**Calculated band gap on the k-point mesh and formation energy for crystals of four elements**

We calculated band gap on the k-point mesh and formation energy for 10 crystals of four elements with PBE+U in VASP 6.6.1, and the results are collected in the table below. Zero stands for any gap under 0.1 eV.

| crystal | structure | gap on the k-point mesh (eV) | formation energy (eV/atom) |
|---|---|---|---|
| Ti3TlNiO8 | Cm | 0.0 | −2.70 |
| SrInCo4O7 | Cmc2_1 | 0.6 | −1.70 |
| NaYCr2O6 | Pmn2_1 | 0.7 | −2.51 |
| Y2MgCrO6 | P2_1/c | 1.1 | −3.26 |
| Li5Mn3Si2O10 | P1 | 1.1 | −2.46 |
| Ba4TaMnO8 | Cmmm | 1.4 | −3.10 |
| MnAlW2O8 | Pc | 2.0 | −2.40 |
| Li6Ti2CrF18 | P-3m1 | 2.1 | −3.33 |
| Rb3MgCo2F9 | P4/mmm | 2.5 | −2.92 |
| TlNiPO4 | C2/c | 3.7 | −2.02 |

We could not find any clear link between band gap on the k-point mesh and formation energy in these results. TlNiPO4 comes out on top for band gap on the k-point mesh with 3.7 eV, while Ti3TlNiO8 sits at the bottom with 0.0 eV.